We calculate the layer spacing and work function of 9 sheets that contain tellurium with PBE+D3(BJ) in VASP, and the following table reports the results.

| crystal | form | layer spacing (Å) | work function (eV) |
|---|---|---|---|
| ZrTiTe4 | 3 layers | 6.5011 | 4.881 |
| HfTe2 | turned 180°, Te over Hf | 6.7576 | 4.755 |
| VTeSe | 2 layers | 6.2659 | 4.777 |
| WTeC | 2 layers | 8.3745 | 4.282 |
| TiTe2 | parallel, Te over Te | 7.2896 | 4.798 |
| Pt3Te2 | 3 layers | 8.2171 | 3.758 |
| HfTe3 | 3 layers | 9.8183 | 4.647 |
| SiTe2 | parallel, Te over a deeper Te | 6.5959 | 4.725 |
| ZrTe2 | 3 layers | 6.5835 | 4.892 |

As a rule, though not without exception, the crystals with the larger layer spacing show the smaller work function. One exception concerns TiTe2 and SiTe2: TiTe2 has the larger layer spacing, 7.2896 Å compared with 6.5959 Å, but its work function, 4.798 eV, is larger than the 4.725 eV of SiTe2. For the layer spacing, HfTe3 marks the upper end of the table at 9.8183 Å, and VTeSe marks the lower end at 6.2659 Å.